Results for films with (001) faces: mean nearest-neighbour distance and surface energy

Values of mean nearest-neighbour distance and surface energy were calculated for 11 films with (001) faces using PET-MAD-S 1.6 in UPET and are tabulated here.

| crystal | crystal structure | film | mean nearest-neighbour distance (Å) | surface energy (J/m²) |
|---|---|---|---|---|
| CuAgSn(001) | I4/mmm | 12.8 Å | 2.70 | 0.55 |
| CoSi(001) | P2_13 | 6.6 Å | 2.28 | 2.09 |
| HfNF(001) | P-1 | 10.6 Å | 2.03 | 1.49 |
| Sc2Pt(001) | Pnma | 8.3 Å | 2.62 | 1.42 |
| TaC(001) | rock salt | 11.2 Å | 2.15 | 1.49 |
| Y2Al3As2(001) | C2/m | 21.0 Å | 2.73 | 0.75 |
| TiSi(001) | Pnma | 12.3 Å | 2.45 | 2.55 |
| PtSb2(001) | Pa-3 | 12.9 Å | 2.65 | 0.92 |
| WMoC(001) | P2_1/c | 12.2 Å | 2.08 | 3.30 |
| La2BiTe(001) | I4_1/amd | 9.7 Å | 3.22 | 0.50 |
| KSbSe2(001) | P2/c | 18.8 Å | 2.74 | 0.15 |

Crystals with a higher surface energy tend to have a smaller mean nearest-neighbour distance, though not without exception. TiSi(001) is an exception to this: its surface energy is higher than that of HfNF(001) (2.55 J/m² against 1.49 J/m²), yet its mean nearest-neighbour distance is larger (2.45 Å against 2.03 Å). Of the crystals in the table, WMoC(001) has the highest surface energy, at 3.30 J/m², and KSbSe2(001) has the lowest surface energy, at 0.15 J/m².